# Calculated bulk modulus and volume per atom for crystals that contain lithium

We calculated bulk modulus and volume per atom for 17 crystals that contain lithium. The runs used PBEsol in VASP 6.6.1. Results are in the table.

```
crystal,structure,bulk modulus (GPa),volume per atom (Å³)
Li4SeS,R-3m,39,16.3
LiScPd2,P4/mmm,109,15.1
LiYSe2,R-3m,46,22.2
LiSc2Rh,Heusler,93,17.0
LiScO2,P4_12_12,70,12.8
Li2Al3AgTe6,P31m,44,26.1
SrLi2PbH6,P4/mmm,49,10.5
LiMg2,P-3m1,28,21.7
NaLi2LaP2,P-3m1,54,18.6
LiSbTe2,R-3m,35,27.4
LiAlPtSn,F-43m,109,16.0
Li2CuBr3,P-3m1,37,19.3
LiCdN,half-Heusler,98,12.5
LiAl3,Cu3Au type,67,16.0
Li2PtO2,Immm,100,10.4
CaLi3,Cu3Au type,15,26.5
Li2MgCd,F-43m,32,18.8
```

LiSbTe2 has the largest volume per atom in the table, at 27.4 Å³. Li2PtO2 has the smallest, at 10.4 Å³. In most cases, a larger volume per atom goes with a lower bulk modulus. LiAlPtSn and SrLi2PbH6 do not fit. With 16.0 Å³ against 10.5 Å³, LiAlPtSn has the larger volume per atom. Its bulk modulus, 109 GPa, is nonetheless higher than that of SrLi2PbH6, 49 GPa.